# Computed distance to the site's neighbours, maximum atomic spin moment and change in volume per atom for sodium-doped crystals

Calculations with r2SCAN, run in VASP 6.6.1, provide the distance to the site's neighbours, maximum atomic spin moment and change in volume per atom of the 9 sodium-doped crystals below.

\begin{tabular}{lrrrrr}
\hline
crystal & crystal structure & defect & mean distance to neighbours (Å) & max. spin moment of an atom (μB) & change in volume (\%) \\
\hline
MgTe & wurtzite & Na-doped, cell of 36 atoms & 3.0137 & 0.12 & 1.225 \\
AlN & wurtzite & Na-doped, cell of 48 atoms & 2.1944 & 0.42 & 1.908 \\
GaN & wurtzite & Na-doped, cell of 36 atoms & 2.2257 & 0.30 & 1.994 \\
SrF2 & fluorite & Na-doped, cell of 24 atoms & 2.5181 & 0.10 & -0.893 \\
ZrO2 & P4\_2/nmc & Na-doped, cell of 24 atoms & 2.3834 & 0.29 & 2.278 \\
SiC & P6\_3mc & Na-doped, cell of 32 atoms & 2.2212 & 0.18 & 2.795 \\
Mg2OsH6 & Fm-3m & Na-doped, cell of 72 atoms & 2.3923 & 0.20 & 1.366 \\
BaCl2 & fluorite & Na-doped, cell of 24 atoms & 3.1263 & 0.08 & -1.512 \\
HfSiO4 & I4\_1/amd & Na-doped, cell of 36 atoms & 2.3498 & 0.43 & 2.268 \\
\hline
\end{tabular}

The table shows a tendency for the distance to the site's neighbours to be smaller when the maximum atomic spin moment is larger. Na-doped ZrO2 runs against this trend. Its maximum atomic spin moment is larger than that of Na-doped SiC (0.29 μB against 0.18 μB), yet its distance to the site's neighbours is larger (2.3834 Å against 2.2212 Å). No crystal here exceeds Na-doped HfSiO4 in maximum atomic spin moment (0.43 μB), and none falls below Na-doped BaCl2 (0.08 μB).